Values of density of states near the Fermi level and work function for 13 films with (100) faces follow. They were calculated with r2SCAN+rVV10 in VASP. The crystal structures had been relaxed with PBEsol before these calculations.

| crystal | crystal structure | film | DOS within 0.2 eV of the Fermi level (states/eV per atom) | work function (eV) |
|---|---|---|---|---|
| Ba3Al2Si2(100) | Immm | 6.4 Å | 0.585 | 2.663 |
| LaCu2Si2(100) | I4/mmm | 8.2 Å | 0.420 | 3.956 |
| Cr2AlB2(100) | Cmmm | 5.8 Å | 0.334 | 4.444 |
| InAu2Sb(100) | Pmmn | 4.4 Å | 0.644 | 4.448 |
| TiPdSi2(100) | Pmn2_1 | 5.9 Å | 0.614 | 4.660 |
| Cu3Sn(100) | Pmmn | 6.4 Å | 0.358 | 4.720 |
| Ni2Cu3(100) | C2/m | 7.2 Å | 1.174 | 4.838 |
| CoNiSi4(100) | C2/m | 12.3 Å | 0.239 | 5.077 |
| IrRe3(100) | I4/mmm | 5.8 Å | 1.236 | 5.085 |
| Cu2As(100) | P4/nmm | 3.7 Å | 0.765 | 5.088 |
| CuSe2(100) | Pnnm | 10.0 Å | 0.560 | 5.146 |
| OsB2(100) | Pmmn | 8.6 Å | 0.226 | 5.177 |
| Ir2Ru3B10(100) | – | 7 Å, Ir at the surface | 0.284 | 5.330 |

The density of states near the Fermi level ranges from 0.226 states/eV per atom for OsB2(100) to 1.236 states/eV per atom for IrRe3(100). The density of states near the Fermi level does not follow the work function in any clear way here. IrRe3(100) and CuSe2(100) have nearly the same work function (5.085 eV and 5.146 eV) but a clearly different density of states near the Fermi level (1.236 states/eV per atom and 0.560 states/eV per atom). For the 3 crystals that contain boron, the density of states near the Fermi level averages 0.281 states/eV per atom. The remaining crystals average 0.659 states/eV per atom.